Survey of Fermi velocity and mean nearest-neighbour distance in crystals of two elements

This table brings together the Fermi velocity and mean nearest-neighbour distance of 9 crystals of two elements. The numbers come from calculations with LDA+SOC in VASP.

| crystal | structure | mean Fermi velocity (×10⁵ m/s) | mean nearest-neighbour distance (Å) |
|---|---|---|---|
| TaRu | CsCl type | 3.33 | 2.7050 |
| MgPd3 | Cu3Au type | 3.35 | 2.7359 |
| PtRu | WC type | 3.64 | 2.6833 |
| ScPd3 | Cu3Au type | 3.73 | 2.7628 |
| IrRu | WC type | 5.41 | 2.6517 |
| AlRu | CsCl type | 5.76 | 2.5641 |
| TiRu | CsCl type | 7.03 | 2.6186 |
| LaPd3 | Cu3Au type | 7.50 | 2.9094 |
| AlSb | R-3m | 13.12 | 3.0810 |

In this table, the mean nearest-neighbour distance and the Fermi velocity show no clear relation to each other. Among these crystals, AlSb has the highest Fermi velocity, at 13.12 ×10⁵ m/s, while TaRu has the lowest Fermi velocity, at 3.33 ×10⁵ m/s.